Computed values of gap between filled and empty levels and distance to the site's neighbours in point defects in crystals that contain barium

Below are gap between filled and empty levels and distance to the site's neighbours for 8 point defects in crystals that contain barium. Every value is a calculated result. The calculations used r2SCAN+D3(BJ)-ATM and were run in the unnamed plane-wave code.

```
crystal    crystal structure                      defect  gap between filled and empty levels (eV)  mean distance to neighbours (Å)
Ba2In2O5                Ima2  Ga-doped, cell of 36 atoms                                       1.5                            2.130
Ba2LaSbO6                R-3   N-doped, cell of 40 atoms                                       1.3                            2.041
Ba3MoO6                 C2/m   P-doped, cell of 30 atoms                                       1.1                            2.598
BaZrO3      cubic perovskite   P-doped, cell of 40 atoms                                       0.7                            2.435
BaO                NiAs type                    6.25% Br                                       0.0                            3.065
BaSrZr2O6              I-42m  Ta-doped, cell of 40 atoms                                       0.0                            2.015
Ba2LaTaO6                R-3   F-doped, cell of 30 atoms                                       0.0                            2.265
Ba3SiO5               I4/mcm   B-doped, cell of 72 atoms                                       0.0                            1.511
```

In this table, the gap between filled and empty levels and the distance to the site's neighbours show no clear relation.